The table below lists the change in volume per atom, distance to the site's neighbours and maximum gap near the Fermi level of 10 point defects in crystals that contain phosphorus. I calculated all values with PBEsol in Quantum ESPRESSO 7.5.

| crystal | crystal structure | defect | change in volume (%) | mean distance to neighbours (Å) | max. gap near the Fermi level (eV) |
|---|---|---|---|---|---|
| AlInSbP | R3m | 25% Be | -3.7 | 2.3769 | 0.24 |
| Al2AsP | P3m1 | N-doped, cell of 48 atoms | -2.6 | 2.0423 | 0.52 |
| GaP | I-4m2 | 25% Zn, +1.5% biaxial strain in the (001) plane | -1.1 | 2.3447 | 1.17 |
| GaIn2P3 | P3m1 | Mg-doped, cell of 24 atoms | -0.7 | 2.4885 | 0.62 |
| PdP2 | C2/c | 6.25% Si | -0.1 | 2.3091 | 0.22 |
| AlIn3As2P2 | Pmm2 | Si-doped, cell of 32 atoms | 0.4 | 2.5428 | 0.45 |
| Ga2InAs2P | Imm2 | 25% S | 0.9 | 2.5094 | 0.21 |
| Al4As3P | R3m | Ge-doped, cell of 32 atoms | 1.0 | 2.4528 | 1.04 |
| AlP | zinc blende | Cd-doped, cell of 32 atoms | 1.1 | 2.5074 | 1.39 |
| AlGaInP3 | P3m1 | Pb-doped, cell of 24 atoms | 1.6 | 2.6436 | 0.40 |

The change in volume per atom and the distance to the site's neighbours largely move in step: the larger the one, the larger the other, as a rule. The rule does not hold for PdP2 with 6.25% Si compared with AlInSbP with 25% Be. Its change in volume per atom is larger (-0.1 % versus -3.7 %), but its distance to the site's neighbours is smaller (2.3091 Å versus 2.3769 Å).

Ge-doped Al4As3P and Si-doped AlIn3As2P2 also go against the trend. With 1.0 %, the change in volume per atom of Ge-doped Al4As3P is larger than the 0.4 % of Si-doped AlIn3As2P2, but its distance to the site's neighbours is smaller, at 2.4528 Å compared with 2.5428 Å. If I separate the 5 crystals that contain indium from the others, their mean distance to the site's neighbours comes to 2.5122 Å, compared with 2.3313 Å. Pb-doped AlGaInP3 has the largest distance to the site's neighbours here (2.6436 Å), while N-doped Al2AsP sits at the other end with 2.0423 Å.